# Calculated defect formation energy and maximum shift of a host atom of yttrium interstitials

The table collects the calculated defect formation energy and maximum shift of a host atom of 6 yttrium interstitials, obtained with PET-OMAD-S as implemented in UPET.

| crystal | crystal structure | defect | defect formation energy (eV) | max. shift of a host atom (Å) |
|---|---|---|---|---|
| YB6 | Pm-3m | Y interstitial, cell of 29 atoms | 3.1 | 1.2 |
| YAs | rock salt | Y interstitial, cell of 33 atoms | 4.1 | 0.4 |
| YInN2 | P4/mmm | Y interstitial, cell of 33 atoms | 2.1 | 2.8 |
| YIn3N4 | Pm-3m | Y interstitial, cell of 33 atoms | 2.6 | 2.6 |
| Y2AlInN4 | R3m | Y interstitial, cell of 33 atoms | 3.1 | 2.2 |
| Y8SbAs3Te4 | R-3m | Y interstitial, cell of 33 atoms | 4.6 | 0.5 |

The maximum shift of a host atom is largest for the Y interstitial in YInN2 (2.8 Å) and smallest for the Y interstitial in YAs (0.4 Å). Across the table, a higher defect formation energy mostly coincides with a smaller maximum shift of a host atom. The tendency does not hold for the Y interstitial in Y8SbAs3Te4 and the Y interstitial in YAs. With a defect formation energy of 4.6 eV, the Y interstitial in Y8SbAs3Te4 exceeds the Y interstitial in YAs (4.1 eV), but its maximum shift of a host atom, 0.5 Å, is larger than that of the Y interstitial in YAs, 0.4 Å. A mean maximum shift of a host atom of 2.5 Å is obtained for the 3 crystals that contain indium, and one of 0.7 Å for the rest.

All defects considered are neutral. Their energies are given for atoms exchanged with the pure elements.